Electron affinity, ionisation energy and minimum direct gap of films with (11-20) faces

Listed below are 16 films with (11-20) faces together with their electron affinity, ionisation energy and minimum direct gap, each obtained from an HSE06 calculation in VASP 6.6.1. Note on method: the structures were relaxed with PBE ahead of, and independently of, the calculations reported here.

| crystal | crystal structure | film | electron affinity (eV) | ionisation energy (eV) | minimum direct gap (eV) |
|---|---|---|---|---|---|
| K4BeAsP(11-20) | R3m | 14.2 Å | 2.02 | 2.967 | 1.0 |
| LaCuSO(11-20) | P-6m2 | 4.0 Å | 1.50 | 4.732 | 3.2 |
| Si3Sn(11-20) | P3m1 | 12.2 Å, H-capped | 3.32 | 4.759 | 1.9 |
| CaMg2Bi2(11-20) | P-3m1 | 4.8 Å | 3.11 | 4.813 | 1.7 |
| SiGe(11-20) | wurtzite | 11.9 Å, H-capped | 3.08 | 4.892 | 2.2 |
| Al2InSb2As(11-20) | P3m1 | 8.7 Å | 3.81 | 5.280 | 1.8 |
| NaBiTeSe(11-20) | R3m | 4.4 Å | 2.93 | 5.354 | 2.7 |
| Ca2TeSe(11-20) | R-3m | 4.4 Å | 2.29 | 5.424 | 3.1 |
| Cd2AsBr(11-20) | P3m1 | 9.0 Å | 4.02 | 5.536 | 1.5 |
| AlGaCu2O4(11-20) | P-3m1 | 7.4 Å | 3.36 | 5.652 | 2.3 |
| MgZnO2(11-20) | R-3m | 7.6 Å | 3.39 | 5.692 | 2.3 |
| AlGa2SbP2(11-20) | P3m1 | 4.1 Å | 3.40 | 5.908 | 2.6 |
| Al2AsP(11-20) | R3m | 9.9 Å | 4.41 | 5.950 | 2.0 |
| Cu3AuSO(11-20) | R3m | 9.8 Å | 4.09 | 6.029 | 1.9 |
| Zn2SeS(11-20) | R3m | 5.9 Å | 3.31 | 6.526 | 3.2 |
| CuAgCl2(11-20) | P3m1 | 7.9 Å | 3.70 | 6.606 | 2.9 |

The highest ionisation energy in the table belongs to CuAgCl2(11-20) (6.606 eV). The lowest ionisation energy belongs to K4BeAsP(11-20) (2.967 eV). On balance, a larger electron affinity goes with a higher ionisation energy in this set. One departure from the trend involves Al2InSb2As(11-20) and Zn2SeS(11-20). The electron affinity is 3.81 eV for Al2InSb2As(11-20) and 3.31 eV for Zn2SeS(11-20), whereas the ionisation energy is 5.280 eV and 6.526 eV respectively, so the ionisation energy of Al2InSb2As(11-20) is lower despite its larger electron affinity. Although the electron affinity of Si3Sn(11-20) (3.32 eV) is close to that of Zn2SeS(11-20) (3.31 eV), their ionisation energies differ markedly: 4.759 eV against 6.526 eV.